## Maximum atomic spin moment and formation energy across a set of crystals that contain titanium

The table below lists the calculated maximum atomic spin moment and formation energy of 8 crystals that contain titanium, obtained with PBE in VASP 6.6.1. Only the mean atomic mass is not computed here. It is fixed by the formula of each crystal.

| crystal | structure | max. spin moment of an atom (μB) | mean atomic mass (u) | formation energy (eV/atom) |
|---|---|---|---|---|
| TiZn2 | P6_3/mmc | 0.9 | 60 | -0.19 |
| TiFeCoPt | P4mm | 2.2 | 89 | -0.35 |
| Ti6Co8Ni8Ge7 | Fm-3m | 0.0 | 60 | -0.43 |
| Ti2Ta2Ni2C | I-4m2 | 0.0 | 84 | -0.48 |
| Ti2Nb3VN6 | Cm | 0.4 | 42 | -1.25 |
| Ba2TiVS6 | P-3m1 | 0.2 | 57 | -1.53 |
| LaTiAl2O6 | R32 | 0.9 | 34 | -2.94 |
| ZrHfTiNbO8 | P2 | 0.4 | 45 | -3.13 |

Among these crystals, TiZn2 has the highest formation energy at -0.19 eV/atom, while ZrHfTiNbO8 has the lowest at -3.13 eV/atom. There is a general trend for the mean atomic mass to be higher where the formation energy is higher. Still, there are departures from the trend, such as TiZn2 and Ti2Ta2Ni2C. Here TiZn2 has the higher formation energy, at -0.19 eV/atom against -0.48 eV/atom, while its mean atomic mass is lower, at 60 u against 84 u.